Each row holds one of 9 crystals of space group Pm-3n. The columns give density of states near the Fermi level, lattice parameter a and density. The values come from calculations with r2SCAN-L in VASP.

```
crystal	DOS within 0.2 eV of the Fermi level (states/eV per atom)	a (Å)	density (g/cm³)
Zr3Sn	1.40	5.639	7.267
Cr3Si	0.69	4.478	6.809
V	1.23	4.774	6.218
Ta3Pd	1.06	5.185	15.466
Ta3Rh	0.49	5.158	15.625
Re3Sn	1.06	5.059	17.370
Nb3Sn	1.51	5.313	8.800
Ta	0.83	5.302	16.125
Cr3Rh	1.65	4.598	8.842
```

Of the crystals in the table, Zr3Sn has the largest lattice parameter a, at 5.639 Å. The smallest lattice parameter a belongs to Cr3Si, at 4.478 Å. Sorting the table by the density does not bring the lattice parameters a into any clear order. Averaged over the 3 crystals that contain tin, the lattice parameter a is 5.337 Å. Averaged over the others, it is 4.916 Å.